# Calculated volume per atom and density of states near the Fermi level of crystals that contain carbon

The table lists the volume per atom and density of states near the Fermi level of 10 crystals that contain carbon. All values were calculated with SCAN in VASP.

| crystal | volume per atom (Å³) | DOS within 0.2 eV of the Fermi level (states/eV per atom) |
|---|---|---|
| Lu3AlC (Pm-3m) | 20.8 | 0.138 |
| TiTaC (P-3m1) | 13.3 | 0.773 |
| Si5Sn2C (P-42m) | 20.1 | 0.185 |
| V2AlC (R3m) | 11.8 | 0.524 |
| VC (rock salt) | 8.9 | 0.535 |
| Nb2CN (P4/mmm) | 11.2 | 0.438 |
| Sn5C (P3m1) | 28.6 | 0.269 |
| LaC2 (I4/mmm) | 17.0 | 0.324 |
| Si2GeC (P3m1) | 15.3 | 0.141 |
| Lu3InC (Pm-3m) | 21.2 | 0.106 |

Crystals with a higher density of states near the Fermi level mostly have a smaller volume per atom. Not every pair follows the trend. For TiTaC, the density of states near the Fermi level is 0.773 states/eV per atom and the volume per atom is 13.3 Å³. For Nb2CN, they are 0.438 states/eV per atom and 11.2 Å³. So TiTaC has the higher density of states near the Fermi level but the larger volume per atom. Compare Sn5C with Lu3AlC. The density of states near the Fermi level is 0.269 states/eV per atom for Sn5C and 0.138 states/eV per atom for Lu3AlC. Sn5C thus has the higher density of states near the Fermi level. Its volume per atom is nevertheless larger, with 28.6 Å³ versus 20.8 Å³. This is another exception.